## Maximum atomic spin moment, mean nearest-neighbour distance and formation energy of crystals of space group C2/m

Below are the maximum atomic spin moment, mean nearest-neighbour distance and formation energy of 13 crystals of space group C2/m. All values come from PBE calculations run in VASP.

```json
[
  {"crystal": "MnH4Cl2O2", "max. spin moment of an atom (μB)": 4.492, "mean nearest-neighbour distance (Å)": 1.3865, "formation energy (eV/atom)": -1.07},
  {"crystal": "MnSnSb2O8", "max. spin moment of an atom (μB)": 4.055, "mean nearest-neighbour distance (Å)": 1.9354, "formation energy (eV/atom)": -1.28},
  {"crystal": "FeCuPt2O4", "max. spin moment of an atom (μB)": 1.378, "mean nearest-neighbour distance (Å)": 1.9461, "formation energy (eV/atom)": -0.70},
  {"crystal": "Mg2FeB6", "max. spin moment of an atom (μB)": 2.140, "mean nearest-neighbour distance (Å)": 1.9483, "formation energy (eV/atom)": -0.10},
  {"crystal": "Na2MnO3", "max. spin moment of an atom (μB)": 2.801, "mean nearest-neighbour distance (Å)": 2.0565, "formation energy (eV/atom)": -1.74},
  {"crystal": "Cr2CuS4", "max. spin moment of an atom (μB)": 1.298, "mean nearest-neighbour distance (Å)": 2.3176, "formation energy (eV/atom)": -0.50},
  {"crystal": "Fe3Pd", "max. spin moment of an atom (μB)": 2.426, "mean nearest-neighbour distance (Å)": 2.4662, "formation energy (eV/atom)": 0.18},
  {"crystal": "MnCoNi6", "max. spin moment of an atom (μB)": 3.269, "mean nearest-neighbour distance (Å)": 2.4847, "formation energy (eV/atom)": -0.04},
  {"crystal": "MnFe2CoNi8", "max. spin moment of an atom (μB)": 3.195, "mean nearest-neighbour distance (Å)": 2.4893, "formation energy (eV/atom)": -0.09},
  {"crystal": "VCo4Mo", "max. spin moment of an atom (μB)": 0.936, "mean nearest-neighbour distance (Å)": 2.5068, "formation energy (eV/atom)": -0.02},
  {"crystal": "Fe3Ni5Pt2", "max. spin moment of an atom (μB)": 2.801, "mean nearest-neighbour distance (Å)": 2.5283, "formation energy (eV/atom)": -0.07},
  {"crystal": "CoIr", "max. spin moment of an atom (μB)": 1.480, "mean nearest-neighbour distance (Å)": 2.5942, "formation energy (eV/atom)": 0.01},
  {"crystal": "FeCo2Pt3", "max. spin moment of an atom (μB)": 3.030, "mean nearest-neighbour distance (Å)": 2.6601, "formation energy (eV/atom)": -0.14}
]
```

A higher formation energy is, as a rule, accompanied by a larger mean nearest-neighbour distance. Fe3Pd and FeCo2Pt3 go against this tendency. The formation energy of Fe3Pd is higher (0.18 eV/atom against -0.14 eV/atom), yet its mean nearest-neighbour distance is smaller: 2.4662 Å against 2.6601 Å. The mean nearest-neighbour distance is largest for FeCo2Pt3 (2.6601 Å) and smallest for MnH4Cl2O2 (1.3865 Å).